**Crystals that contain tantalum and their computed Poisson's ratio and mean nearest-neighbour distance**

The table below covers 9 crystals that contain tantalum. For each one it gives the Poisson's ratio and mean nearest-neighbour distance as I computed them with PET-MAD-S 1.6 in UPET.

```
crystal	Poisson's ratio	mean nearest-neighbour distance (Å)
TaNb2Ge6 (C222)	0.174	2.66
Hf4Ta2NbC7 (C2/m)	0.219	2.26
TaN (P-62m)	0.239	2.08
TaNbTeC (Imm2)	0.245	2.44
TaSiC2 (P6_3mc)	0.275	1.95
Ta3V7C6 (P-62m)	0.279	2.21
Ta3W4 (R3)	0.312	2.75
TaNbW2S5O3 (Cm)	0.316	2.17
TaRu3 (Cu3Au type)	0.347	2.74
```

For these entries the mean nearest-neighbour distance and the Poisson's ratio look unrelated, at least without a clear trend one way or the other.